**Electron affinity, minimum direct gap and ionisation energy of films with (110) faces**

This table holds calculated values of electron affinity, minimum direct gap and ionisation energy for 10 films with (110) faces. The calculations used LDA and were run in CP2K. Structures used here come from earlier relaxations with PBE.

| crystal | crystal structure | film | electron affinity (eV) | minimum direct gap (eV) | ionisation energy (eV) |
|---|---|---|---|---|---|
| Na4H3F(110) | P4/mmm | 9.6 Å | 1.2 | 3.510 | 4.603 |
| Pb2SeS(110) | P4mm | 18.4 Å | 4.0 | 0.894 | 4.849 |
| BAs(110) | zinc blende | 20.4 Å | 4.9 | 1.525 | 5.228 |
| SiC(110) | zinc blende | 4.6 Å, H-capped | 2.6 | 2.957 | 5.235 |
| CsTlICl(110) | P4mm | 10.6 Å | 2.5 | 2.778 | 5.244 |
| InN(110) | zinc blende | 8.9 Å | 5.2 | 0.458 | 5.571 |
| ZnO(110) | zinc blende | 8.2 Å | 5.2 | 1.199 | 6.388 |
| K2NaCl3(110) | I4/mmm | 12.4 Å | 1.9 | 4.539 | 6.456 |
| BN(110) | zinc blende | 12.8 Å | 4.7 | 2.871 | 7.068 |
| TiO2(110) | – | 10 Å, O at the surface | 6.5 | 1.222 | 7.733 |

The minimum direct gap and the electron affinity tend to move in opposite directions. Where the minimum direct gap is larger, the electron affinity is mostly smaller. BAs(110) and Pb2SeS(110) go against this tendency. BAs(110) has the larger minimum direct gap (1.525 eV against 0.894 eV), yet its electron affinity, 4.9 eV, is larger than that of Pb2SeS(110), 4.0 eV. No crystal in the table exceeds the minimum direct gap of K2NaCl3(110), and none falls below that of InN(110).